### Crystals of four elements: calculated minimum direct gap and formation energy

Here we look at 10 crystals of four elements. Their minimum direct gap and formation energy, as listed below, are results of calculations with OFR2, performed in VASP.

| crystal | minimum direct gap (eV) | formation energy (eV/atom) |
|---|---|---|
| Ba2ZrTiO6 (Fm-3m) | 2.494 | −3.3684 |
| LaLuAl2O6 (P4/mmm) | 3.513 | −3.3131 |
| Ba2TiSnO6 (Fm-3m) | 3.115 | −2.8244 |
| LuAl2BiO6 (P4/mmm) | 3.152 | −2.6352 |
| CsMg4As2P (P4/mmm) | 1.432 | −0.7326 |
| AlGaAg2S4 (I-4) | 1.614 | −0.7128 |
| RbMg4As2P (P4/mmm) | 1.457 | −0.7102 |
| KMg4As2P (P4/mmm) | 1.425 | −0.6934 |
| NaMg4As2P (P4/mmm) | 1.196 | −0.6047 |
| GaCd2AgSe4 (I-42m) | 0.586 | −0.5665 |

When we compare formation energy and minimum direct gap, we find that they tend to move in opposite directions: a higher formation energy mostly goes with a smaller minimum direct gap. The trend does not hold for LuAl2BiO6 and Ba2ZrTiO6. Although the formation energy of LuAl2BiO6 is higher (−2.6352 eV/atom compared with −3.3684 eV/atom), its minimum direct gap of 3.152 eV is larger than the 2.494 eV of Ba2ZrTiO6.

These results do not settle whether each crystal can be made in practice. Some of the crystals considered here exist only on paper.